### Crystals of two elements, with calculated band gaps

The table below gives band gaps for 8 crystals of two elements, calculated with PBE0 using VASP. The crystal structures were relaxed beforehand with a different method, LDA. Keep in mind that the mean atomic mass is fixed by the formula alone and is not a calculated result.

| crystal | structure | band gap (eV) | mean atomic mass (u) |
|---|---|---|---|
| BaS2 | C2/c | 3.3 | 67 |
| Si2Sn | P3m1 | 1.1 | 58 |
| SnO2 | rutile | 3.7 | 50 |
| FeS2 | Pnnm | 2.8 | 40 |
| Nb2O5 | Pbam | 4.7 | 38 |
| GeO2 | rutile | 4.7 | 35 |
| TiO2 | rutile | 4.2 | 27 |
| TiO2 | I4_1/amd | 4.4 | 27 |

Across the table, a higher mean atomic mass tends to go with a smaller band gap. Nb2O5 and TiO2 (rutile) are an example where the tendency fails: the mean atomic mass of Nb2O5 is higher (38 u against 27 u), and still its band gap, 4.7 eV, is larger than the 4.2 eV found for TiO2 (rutile).